## Computed mean nearest-neighbour distance, band gap and density for crystals that contain cadmium

For 20 crystals that contain cadmium, we calculated mean nearest-neighbour distance, band gap and density with r2SCAN in VASP 6.6.1. The results are in the table.

| crystal | structure | mean nearest-neighbour distance (Å) | band gap (eV) | density (g/cm³) |
|---|---|---|---|---|
| Mg3Zn2CdS6 | Pm | 2.39 | 2.7 | 3.20 |
| BeCdSi2P4 | I-4 | 2.27 | 1.6 | 3.31 |
| Rb2CdSeSO6 | R-3m | 1.94 | 4.0 | 4.46 |
| ZnCdC2N4 | P-3m1 | 1.49 | 2.7 | 4.48 |
| CsCdHCO3 | P-6m2 | 1.76 | 1.2 | 4.57 |
| CsCdBr3 | P6_3/mmc | 3.01 | 3.6 | 4.57 |
| ZnCd3SeS3 | Pm | 2.46 | 1.6 | 4.85 |
| MgZnCd2Se4 | Imm2 | 2.54 | 1.6 | 4.92 |
| Al2GaCd3As3Se3 | Cm | 2.49 | 1.3 | 5.02 |
| ZnCdSe2 | Pmc2_1 | 2.51 | 1.4 | 5.43 |
| ZnCdHgS3 | Cm | 2.41 | 1.1 | 5.59 |
| Cd2TeSe | P6_3mc | 2.70 | 0.6 | 5.59 |
| Cd3Te2Se | Cm | 2.74 | 0.8 | 5.62 |
| MgZn3Cd2O6 | P1 | 2.00 | 1.0 | 5.65 |
| Lu2CdS4 | spinel | 2.59 | 1.6 | 5.77 |
| Cd7HgSe8 | P3m1 | 2.66 | 0.6 | 5.79 |
| Cd2PbS3 | P-3m1 | 2.78 | 0.9 | 6.57 |
| CdSe | NiAs type | 2.86 | 0.5 | 6.81 |
| Cd2SnO4 | spinel | 2.08 | 0.8 | 6.91 |
| CdAu | Pmma | 2.91 | 0.0 | 13.61 |

- The largest band gap is found for Rb2CdSeSO6 (4.0 eV), the smallest band gap for CdAu (0.0 eV).
- Where the density is higher, the band gap is usually smaller.
- The trend fails for Lu2CdS4 and CsCdHCO3. Lu2CdS4 has the higher density of the two, 5.77 g/cm³ against 4.57 g/cm³. Still, its band gap is larger, at 1.6 eV against 1.2 eV.
- CsCdBr3 and BeCdSi2P4 break the trend too. The density is 4.57 g/cm³ for CsCdBr3 and 3.31 g/cm³ for BeCdSi2P4, so it is higher for CsCdBr3. The band gap is 3.6 eV for CsCdBr3 and 1.6 eV for BeCdSi2P4, so CsCdBr3's band gap is larger.

Whether every crystal here can be made is not clear from these calculations. Some are hypothetical.